### Table of minimum direct gap, effective hole mass and effective electron mass: crystals that contain beryllium

Calculated values of minimum direct gap, effective hole mass and effective electron mass follow for 9 crystals that contain beryllium. Method: LDA (VWN). Program: FLEUR MaX-R8.1. Relaxation of the structures was done first, with PBEsol. The mean atomic mass comes from the formula, not from the calculations.

| crystal | structure | minimum direct gap (eV) | mean atomic mass (u) | hole mass (mₑ) | electron mass (mₑ) |
|---|---|---|---|---|---|
| K2Be2SbAs | P-6m2 | 0.535 | 48.82 | 0.309 | 0.4 |
| Na2Be2SbAs | P-6m2 | 0.877 | 43.45 | 0.306 | 0.4 |
| BeCd2S3 | P3m1 | 1.383 | 55.00 | 0.381 | 0.2 |
| LiBeP | P4/nmm | 1.543 | 15.64 | 0.355 | 0.3 |
| ZnBeS2 | P-4m2 | 3.013 | 34.63 | 0.424 | 0.4 |
| ZnBeS2 | P3m1 | 3.052 | 34.63 | 0.538 | 0.5 |
| BeSe | wurtzite | 3.985 | 43.99 | 0.436 | 0.4 |
| BeS | wurtzite | 4.999 | 20.54 | 0.572 | 0.4 |
| BeO | wurtzite | 7.573 | 12.51 | 1.040 | 0.6 |

At the top of the range in effective hole mass stands BeO, with 1.040 mₑ. At the bottom stands Na2Be2SbAs, with 0.306 mₑ. As a rule, though with exceptions, a crystal with a larger minimum direct gap here also has a larger effective hole mass. Not every pair follows the tendency. Na2Be2SbAs has a larger minimum direct gap than K2Be2SbAs (0.877 eV and 0.535 eV), but its effective hole mass is smaller (0.306 mₑ and 0.309 mₑ). The effective hole mass decreases step by step in BeO 1.040 mₑ, BeS 0.572 mₑ, BeSe 0.436 mₑ, a series in which one element descends one group.